In this example we consider 7 films that contain selenium. For each of them the ionisation energy and minimum direct gap were calculated at the RPBE level using GPAW 26.7.0, and the results are collected in the following table. The geometry of each crystal was fixed in advance by a relaxation with r2SCAN.

| crystal | crystal structure | film | ionisation energy (eV) | minimum direct gap (eV) |
|---|---|---|---|---|
| Hg2TeSe(11-20) | R3m | 6.9 Å | 4.92 | 0.788 |
| HfTiSe4(010) | P2_1/m | 7.7 Å | 5.84 | 0.923 |
| PbSe(110) | rock salt | 13.2 Å | 4.50 | 0.993 |
| HfSe2(001) | P2_1/c | 9.9 Å | 5.16 | 1.078 |
| SnPb2Se3(100) | Immm | 4.3 Å | 4.41 | 1.589 |
| ZnHgSe2(11-20) | P3m1 | 4.1 Å | 5.65 | 2.230 |
| Li2Se(110) | antifluorite | 8.5 Å | 4.96 | 3.457 |

Among these crystals, the ionisation energy is highest for HfTiSe4(010) and lowest for SnPb2Se3(100), with values of 5.84 eV and 4.41 eV respectively. If we compare minimum direct gap and ionisation energy, no consistent pattern emerges in this set.